## Results for oxygen vacancies: maximum shift of a host atom, outward shift of the neighbours and gap between filled and empty levels

For 6 oxygen vacancies, I calculated the maximum shift of a host atom, outward shift of the neighbours and gap between filled and empty levels with r2SCAN+D3(BJ), using the unnamed code. The values are collected below.

| crystal | crystal structure | defect | max. shift of a host atom (Å) | mean outward shift of neighbours (Å) | gap between filled and empty levels (eV) |
|---|---|---|---|---|---|
| LaYO3 | R32 | O vacancy (site 1 of 2), cell of 39 atoms | 0.06 | 0.039 | 0.98 |
| NaLiNb2O6 | R3 | O vacancy (3-fold site), cell of 39 atoms | 0.18 | 0.093 | 0.40 |
| K3NbO8 | I-42m | O vacancy (5-fold site), cell of 23 atoms | 0.62 | −0.618 | 3.24 |
| Ba2ZrSnO6 | P4/mmm | O vacancy (next to 2 Zr), cell of 29 atoms | 0.04 | −0.012 | 0.68 |
| Y2O3 | Ia-3 | O vacancy, cell of 39 atoms | 0.08 | 0.049 | 1.32 |
| AlIn2Cu3O6 | C2/m | O vacancy (next to 1 Al and 1 Cu), cell of 35 atoms | 0.35 | −0.026 | 1.66 |

The O vacancy in NaLiNb2O6 shows the smallest gap between filled and empty levels (0.40 eV), and the O vacancy in K3NbO8 the largest (3.24 eV). The gap between filled and empty levels and the outward shift of the neighbours broadly move in opposite directions. Crystals with a larger gap between filled and empty levels mostly have a smaller outward shift of the neighbours. Compare the O vacancy in Y2O3 with the O vacancy in Ba2ZrSnO6. The gap between filled and empty levels is 1.32 eV for the O vacancy in Y2O3 and 0.68 eV for the O vacancy in Ba2ZrSnO6, so it is larger for the O vacancy in Y2O3, yet the outward shift of the neighbours of the O vacancy in Y2O3, 0.049 Å, is larger than the −0.012 Å of the O vacancy in Ba2ZrSnO6.